Point defects in crystals that contain hafnium, calculated maximum gap near the Fermi level and maximum atomic spin moment

Calculations with r2SCAN+D3(BJ) in the unnamed plane-wave code gave the maximum gap near the Fermi level and maximum atomic spin moment of 13 point defects in crystals that contain hafnium, which are listed here. The geometries used here had been relaxed with r2SCAN.

| crystal | crystal structure | defect | max. gap near the Fermi level (eV) | max. spin moment of an atom (μB) |
|---|---|---|---|---|
| SrHfO3 | Pnma | Hf vacancy, cell of 39 atoms | 3.86 | 0.68 |
| ZrHfSi2O8 | Cm | 12.5% V | 1.48 | 0.71 |
| HfO2 | P2_1/c | Cd-doped, cell of 24 atoms | 4.30 | 0.48 |
| Hf3SiO8 | Immm | Nb-doped, cell of 48 atoms | 2.64 | 0.46 |
| Hf3Ti3N4O6 | Amm2 | 16.7% Cl | 0.95 | 0.62 |
| ZrHfO4 | I-4m2 | Zr vacancy, cell of 29 atoms | 3.34 | 0.67 |
| ZrHf2TiO8 | I-4 | Nb-doped, cell of 24 atoms | 2.68 | 0.53 |
| Hf2TiVO8 | Cm | O vacancy (next to 2 Hf and 1 V), cell of 35 atoms | 1.93 | 1.09 |
| Zr2HfTiO8 | I-42m | Nb-doped, cell of 60 atoms | 2.77 | 0.53 |
| Zr3HfO8 | I-42m | Y-doped, cell of 48 atoms | 4.65 | 0.06 |
| HfSn3S8 | R-3m | far pair of P dopants, cell of 48 atoms | 0.49 | 0.46 |
| ScHfTaO6 | P4_2nm | Hf vacancy, cell of 35 atoms | 2.92 | 1.06 |
| HfTi2VO8 | Pm | O vacancy (site 4 of 8), cell of 23 atoms | 1.43 | 1.31 |

At 1.31 μB, the maximum atomic spin moment of the O vacancy in HfTi2VO8 is the largest in the set. That of Y-doped Zr3HfO8, 0.06 μB, is the smallest. In these data, the maximum atomic spin moment gives no clear indication of the maximum gap near the Fermi level.